Values of change in volume per atom and distance to the site's neighbours were calculated for 7 point defects in crystals that contain zinc using PBEsol in the unnamed code and are tabulated here.

| crystal | crystal structure | defect | change in volume (%) | mean distance to neighbours (Å) |
|---|---|---|---|---|
| MgZn4CdO6 | Cm | N-doped, cell of 24 atoms | −0.118 | 1.980 |
| Mg2Zn2SeS3 | P3m1 | P-doped, cell of 32 atoms | −0.904 | 2.322 |
| Cu2ZnSnSe4 | I-42m | Co-doped, cell of 32 atoms | 0.114 | 2.336 |
| ZnIn2Se4 | I-4 | Al-doped, +0.75% biaxial strain in the (001) plane, cell of 35 atoms | 0.898 | 2.424 |
| Zn3Ni3Ge2 | Pmm2 | 12.5% Si | −0.640 | 2.567 |
| Zn3HgS4 | P-4m2 | Sb-doped, +1.2% biaxial strain in the (001) plane, cell of 32 atoms | 1.992 | 2.681 |
| BaMg2Zn2Si3 | P-4m2 | Cs-doped, cell of 32 atoms | 1.084 | 3.421 |

Ranked by change in volume per atom, the crystals largely follow the same ranking in distance to the site's neighbours, but the match is not exact. Co-doped Cu2ZnSnSe4 is an exception to this: its change in volume per atom is larger than that of Zn3Ni3Ge2 with 12.5% Si (0.114 % against −0.640 %), yet its distance to the site's neighbours is smaller (2.336 Å against 2.567 Å). Cs-doped BaMg2Zn2Si3 shows the largest distance to the site's neighbours in the table (3.421 Å). The smallest distance to the site's neighbours belongs to N-doped MgZn4CdO6 (1.980 Å).